This table lists 8 crystals of two elements. For each one it gives the birefringence and effective electron mass. All values were calculated with r2SCAN+D3(BJ) in the unnamed code.

```
crystal             birefringence, extraordinary less ordinary index  electron mass (mₑ)
SnO2 (P6_222)                                                  0.018                0.37
CdCl2 (R-3m)                                                  -0.150                0.38
TiO2 (P6_222)                                                  0.033                1.21
AlN (wurtzite)                                                 0.046                0.31
CO2 (P6_222)                                                   0.002                1.22
GeC (P3m1)                                                     0.036                0.42
GeO2 (P6_222)                                                  0.011                0.40
ZnSe (zinc blende)                                             0.000                0.13
```

What about the effective electron mass and the birefringence? In this table I don't see a clear link between them. Split the table. The 4 crystals that contain oxygen have a mean effective electron mass of 0.80 mₑ. The others have 0.31 mₑ.